The maximum atomic spin moment and gap between filled and empty levels of point defects in crystals that contain germanium

For 9 point defects in crystals that contain germanium, the table gives the maximum atomic spin moment and gap between filled and empty levels. The values come from calculations with PBEsol+D3(BJ), carried out in GPAW 26.7.0. A separate relaxation with PBEsol supplied the crystal structures.

```
crystal,crystal structure,defect,max. spin moment of an atom (μB),gap between filled and empty levels (eV)
SiGe3O8,C2,"Al-doped, cell of 48 atoms",0.12,0.06
Si2GeO6,C2,"Bi-doped, cell of 36 atoms",0.14,0.42
Si2GeN4,Pm,"Sb-doped, cell of 28 atoms",0.16,0.00
GeC3O8,C2,"Sb-doped, cell of 24 atoms",0.17,0.28
CaLi2GeSO3,Cm,"Sb-doped, cell of 32 atoms",0.17,0.19
SiGeN2O,P2_1,16.7% F,0.22,0.51
GeSnO4,Cmmm,"P-doped, cell of 24 atoms",0.26,0.00
Si3GeO8,P2/m,6.25% P,0.28,0.13
GeO2,P3_121,"Ge vacancy, cell of 26 atoms",0.62,0.36
```

The maximum atomic spin moment ranges from 0.12 μB for Al-doped SiGe3O8 to 0.62 μB for the Ge vacancy in GeO2. The gap between filled and empty levels does not follow the maximum atomic spin moment in any evident way.